# Computed change in volume per atom and distance to the site's neighbours for a set of point defects in crystals that contain bromine

We start with 8 point defects in crystals that contain bromine. Their change in volume per atom and distance to the site's neighbours were calculated with MACE-MPA-0 in MACE, and the table shows the results.

\begin{tabular}{lrrrr}
\hline
crystal & crystal structure & defect & change in volume (\%) & mean distance to neighbours (Å) \\
\hline
CuBr & zinc blende & S-doped, cell of 32 atoms & -1.4 & 2.19 \\
Y3SiBrN4 & P-43m & Sc-doped, cell of 36 atoms & -1.1 & 2.46 \\
CsCdBr3 & cubic perovskite & 25\% Au & 4.0 & 2.83 \\
Ag2BrCl & R-3m & 7.14\% Zn, −1.5\% biaxial strain in the (0001) plane & 0.4 & 2.61 \\
LiBr & rock salt & 12.5\% Mn & -1.0 & 2.73 \\
SrLi4Se2Br2 & P4/mmm & Cl-doped, cell of 36 atoms & -0.9 & 2.53 \\
Na4Br3Cl & Pm-3m & 8.33\% Te & 4.4 & 3.04 \\
ScV2BrN2 & P-6m2 & P-doped, cell of 24 atoms & -3.4 & 2.33 \\
\hline
\end{tabular}

The change in volume per atom follows the distance to the site's neighbours fairly well here. In most pairs of crystals, the one with the larger distance to the site's neighbours also has the larger change in volume per atom. Look at LiBr with 12.5% Mn and Ag2BrCl with 7.14% Zn to see that the rule is not strict: LiBr with 12.5% Mn has a larger distance to the site's neighbours (2.73 Å against 2.61 Å), but a smaller change in volume per atom (−1.0 % against 0.4 %). Of all the crystals in the table, Na4Br3Cl with 8.33% Te has the largest distance to the site's neighbours, at 3.04 Å, and S-doped CuBr the smallest distance to the site's neighbours, at 2.19 Å.